### Calculated maximum atomic spin moment and distance to the site's neighbours of point defects in crystals that contain sulfur

The maximum atomic spin moment and distance to the site's neighbours of 13 point defects in crystals that contain sulfur were computed with r2SCAN in the unnamed plane-wave code. The table collects the results.

```
crystal,crystal structure,defect,max. spin moment of an atom (μB),mean distance to neighbours (Å)
GaInS2,–,"Pb-doped, sheet, cell of 36 atoms",0.10,2.82
CdCu2SiS4,Pmn2_1,"Sb-doped, cell of 32 atoms",0.17,2.52
ZnCu2SiS4,Pmn2_1,"As-doped, cell of 32 atoms",0.18,2.34
ZnAg2SiS4,Pc,"In-doped, cell of 32 atoms",0.23,2.64
Zn3HgS4,P-4m2,"Sb-doped, +1.2% biaxial strain in the (001) plane, cell of 32 atoms",0.23,2.73
Mg2ZnSe2S,Cmc2_1,"Sb-doped, cell of 48 atoms",0.29,2.74
ZnS,R3m,5% Sb,0.31,2.69
PtSn3SeS7,R3m,"P-doped, cell of 48 atoms",0.39,2.59
BeS,zinc blende,"Ge-doped, cell of 54 atoms",0.46,2.27
Hg3S2Cl2,I2_13,12.5% Se,0.54,2.80
Sc2S3,Fddd,"Ti-doped, cell of 40 atoms",0.71,2.51
FePS,P2_1/c,"Mn-doped, cell of 36 atoms",1.44,2.27
CsCrS2,R-3m,"Br-doped, cell of 28 atoms",3.06,2.76
```

The maximum atomic spin moment and the distance to the site's neighbours show no clear relation in this table.